Calculated band gap, volume per atom and lattice parameter b of crystals of space group P2/m that contain fluorine

Listed below are 7 crystals of space group P2/m that contain fluorine together with their band gap, volume per atom and lattice parameter b, as calculated in GPAW at the PBE level.

```
crystal    band gap (eV)  volume per atom (Å³)  b (Å)
SrCuF3              2.36                 21.52   3.99
CaCuF3              2.20                 18.12   3.66
CdCuF3              0.84                 17.39   3.59
Na5AgF6             2.45                 13.50   3.34
Mn2ZnCoF8           0.44                 12.92   3.28
ZnCo3F8             0.54                 12.08   3.22
MgCuF3              1.68                 13.38   3.14
```

The lattice parameter b and the volume per atom tend to rise together: a larger lattice parameter b mostly goes with a larger volume per atom. The trend does not hold for Mn2ZnCoF8 and MgCuF3. Although the lattice parameter b of Mn2ZnCoF8 is larger (3.28 Å against 3.14 Å), its volume per atom of 12.92 Å³ is smaller than the 13.38 Å³ of MgCuF3. The largest lattice parameter b in the table belongs to SrCuF3, at 3.99 Å, and the smallest to MgCuF3, at 3.14 Å. If we separate out the 4 crystals that contain copper, their mean lattice parameter b comes to 3.60 Å, compared with 3.28 Å for the rest. Consider MgCuF3 3.14 Å, CaCuF3 3.66 Å, SrCuF3 3.99 Å. Here a single element moves down its group, and with each step the lattice parameter b becomes larger.